### Band gaps for crystals with the wurtzite structure: calculated values

For 8 crystals with the wurtzite structure, the band gaps were calculated with AM05, using Elk 10.4.9, and are collected in the following table. The crystal structures had been relaxed with PBEsol before these calculations were made. The mean atomic mass is not a result of the calculations but follows directly from the formula. Band gaps calculated with AM05 are usually smaller than measured ones.

| crystal | mean atomic mass (u) | band gap (eV) |
|---|---|---|
| BN | 12.4 | 5.0 |
| AlN | 20.5 | 4.2 |
| MgS | 28.2 | 3.5 |
| ZnS | 48.7 | 2.3 |
| GaN | 41.9 | 2.0 |
| CdS | 72.2 | 1.2 |
| InP | 72.9 | 0.7 |
| InN | 64.4 | 0.0 |

The mean atomic mass and the band gap broadly run in opposite directions: the crystals with a higher mean atomic mass mostly have a smaller band gap. An exception is seen with ZnS and GaN: ZnS has the higher mean atomic mass (48.7 u against 41.9 u), yet its band gap (2.3 eV) is larger than that of GaN (2.0 eV). When one element is exchanged for heavier members of the same group, as in BN 5.0 eV, AlN 4.2 eV, GaN 2.0 eV, InN 0.0 eV, the band gap falls at each step. Of all crystals listed, BN has the largest band gap, at 5.0 eV, and InN the smallest, at 0.0 eV.